# Results for crystals that contain iron: density of states near the Fermi level and net spin moment per atom

We calculated density of states near the Fermi level and net spin moment per atom for 9 crystals that contain iron with PBE. Quantum ESPRESSO was used for all runs. The results are listed below.

```
crystal	structure	DOS within 0.2 eV of the Fermi level (states/eV per atom)	net moment per atom (μB)
FeNi	Cm	0.8	1.66
Fe2Ni3Pt3	Cmmm	0.8	1.21
Fe4Co	I4/mmm	0.5	2.36
Fe2CoNi	P2/m	0.9	1.94
FeRuSb2O6	C2/m	0.6	0.53
FeCo	Cmmm	0.8	2.23
YFeO3	R3c	0.6	0.00
FePtSb	P-62m	1.2	0.90
Li3Fe	Cu3Au type	1.3	0.63
```

No clear link between the density of states near the Fermi level and the net spin moment per atom is seen here.